**Computed lattice parameter a, formation energy, Young's modulus and bulk modulus of crystals of space group P-62c**

Listed here are 12 crystals of space group P-62c with their lattice parameter a, formation energy, Young's modulus and bulk modulus. These are calculated values, obtained with PET-OMat-S in UPET, not measurements.

| crystal | a (Å) | formation energy (eV/atom) | Young's modulus (GPa) | bulk modulus (GPa) |
|---|---|---|---|---|
| Ca3Ag3As2P | 7.2077 | -0.7718 | 93 | 61 |
| Ca3Ag3AsP2 | 7.1466 | -0.7640 | 95 | 64 |
| HfTi2Te3 | 6.4337 | -0.6332 | 149 | 92 |
| Zr6SiSnB | 7.4785 | -0.5158 | 160 | 118 |
| Ta2NbP3 | 6.2006 | -0.3536 | 105 | 156 |
| Mo3As2P | 5.7374 | -0.3546 | 297 | 191 |
| Mo3AsP2 | 5.6769 | -0.5075 | 322 | 202 |
| Ta2NbC3 | 5.3479 | -0.1534 | 314 | 252 |
| TiTaNbN3 | 5.2021 | -1.2888 | 394 | 272 |
| NbVCrN3 | 5.0194 | -0.8422 | 332 | 282 |
| TaNbWC3 | 5.2953 | -0.0423 | 358 | 286 |
| TaV2C3 | 5.0357 | -0.2093 | 383 | 294 |

Of the crystals listed, Zr6SiSnB has the largest lattice parameter a, at 7.4785 Å, and NbVCrN3 has the smallest lattice parameter a, at 5.0194 Å. The bulk modulus and the lattice parameter a tend to run in opposite directions here. Where the bulk modulus is higher, the lattice parameter a is mostly smaller. Compare Zr6SiSnB with Ca3Ag3AsP2: the bulk modulus of Zr6SiSnB is higher (118 GPa against 64 GPa), while its lattice parameter a is larger (7.4785 Å against 7.1466 Å). This runs against the tendency. The 3 crystals that contain carbon have a mean lattice parameter a of 5.2263 Å. For the others the mean is 6.2337 Å.